Here we collect the electron affinity, ionisation energy and minimum direct gap of 19 films that contain phosphorus. Every value was calculated with HSE06@PBE, using GPAW. The crystal structures had been relaxed beforehand with PBEsol.

| crystal | crystal structure | film | electron affinity (eV) | ionisation energy (eV) | minimum direct gap (eV) |
|---|---|---|---|---|---|
| Al5AsP4(100) | I-4 | 4.4 Å | 4.9 | 5.5 | 0.9 |
| LiZn2AgP2(110) | – | 8 Å, Ag at the surface | 3.7 | 4.9 | 1.2 |
| AlIn2SbP2(100) | Imm2 | 6.3 Å | 4.5 | 5.2 | 1.2 |
| Al3Ga2P4N(010) | Cm | 5.6 Å | 4.6 | 6.1 | 1.5 |
| ZnP2(001) | P4_32_12 | 18.4 Å | 3.3 | 5.5 | 2.5 |
| AlInP2(11-20) | P3m1 | 10.0 Å | 3.7 | 5.9 | 2.5 |
| MgCd2AsP(11-20) | P3m1 | 4.2 Å | 3.7 | 5.3 | 1.5 |
| LiZnPS4(100) | I-4 | 5.7 Å | 3.2 | 7.1 | 4.0 |
| Pb2P2S7(001) | C2 | 7.3 Å | 3.5 | 6.4 | 3.2 |
| CdGeP2(110) | I-42d | 8.1 Å | 4.2 | 5.7 | 1.7 |
| GaPO4(100) | I-4 | 9.9 Å | 4.7 | 9.9 | 5.1 |
| BeSnP2(110) | I-42d | 7.6 Å | 4.3 | 5.6 | 1.7 |
| AlInAsP(010) | Cc | 4.1 Å | 3.4 | 6.0 | 2.7 |
| Al2GaInP4(010) | Cm | 3.9 Å | 3.5 | 6.2 | 2.9 |
| Li3AgPCl(11-20) | R3m | 7.1 Å | 2.4 | 5.0 | 2.6 |
| InP(110) | zinc blende | 16.7 Å | 3.9 | 5.6 | 1.7 |
| AlGaInP3(010) | Cm | 7.9 Å | 3.8 | 5.9 | 2.3 |
| Sr2InPO6(110) | Fm-3m | 10.9 Å | 4.7 | 6.5 | 1.8 |
| CaLiP(10-10) | P-62m | 18.0 Å | 1.7 | 3.3 | 1.6 |

The minimum direct gap ranges from 0.9 eV for Al5AsP4(100) up to 5.1 eV for GaPO4(100). On the whole, crystals with a higher ionisation energy also have a larger minimum direct gap, though not every pair follows this. Not every crystal fits, though. Al3Ga2P4N(010) has a higher ionisation energy than Li3AgPCl(11-20) (6.1 eV against 5.0 eV), yet a smaller minimum direct gap (1.5 eV against 2.6 eV).